**Crystals that contain platinum: density of states at the Fermi level, density and volume per atom**

This table holds 7 crystals that contain platinum. Each row gives the density of states at the Fermi level, density and volume per atom, calculated with vdW-DF-cx in SIESTA 5.4.2.

<table>
<tr><th>crystal</th><th>structure</th><th>DOS at the Fermi level (states/eV per atom)</th><th>density (g/cm³)</th><th>volume per atom (Å³)</th></tr>
<tr><td>NiCu6Pt</td><td>Fm-3m</td><td>0.484</td><td>11.1</td><td>11.824</td></tr>
<tr><td>Cu6PdPt</td><td>Fm-3m</td><td>0.374</td><td>11.4</td><td>12.386</td></tr>
<tr><td>Cu6PtAs</td><td>Fm-3m</td><td>0.357</td><td>10.7</td><td>12.638</td></tr>
<tr><td>NiPtSi</td><td>half-Heusler</td><td>0.585</td><td>10.8</td><td>14.461</td></tr>
<tr><td>PtSeS</td><td>P3m1</td><td>0.123</td><td>8.8</td><td>19.231</td></tr>
<tr><td>PtSe2</td><td>CdI2 type</td><td>0.240</td><td>9.4</td><td>20.814</td></tr>
<tr><td>PtSe2</td><td>P6_3/mmc</td><td>0.544</td><td>9.4</td><td>20.876</td></tr>
</table>

The volume per atom ranges from 11.824 Å³ for NiCu6Pt to 20.876 Å³ for PtSe2 (P6_3/mmc). Crystals with a higher density mostly have a smaller volume per atom. An exception is PtSe2 (P6_3/mmc) against PtSeS: PtSe2 (P6_3/mmc) has the higher density of the two (9.4 g/cm³ against 8.8 g/cm³), yet its volume per atom of 20.876 Å³ is larger than that of PtSeS (19.231 Å³). The atoms of PtSe2 (P6_3/mmc) are heavier on average than those of PtSeS, at 117.7 u against 102.0 u. This explains the higher density of PtSe2 (P6_3/mmc), even though its volume per atom is larger. Group the crystals. Those that contain selenium (3 of them) average 20.307 Å³ in volume per atom. The remaining ones average 12.827 Å³.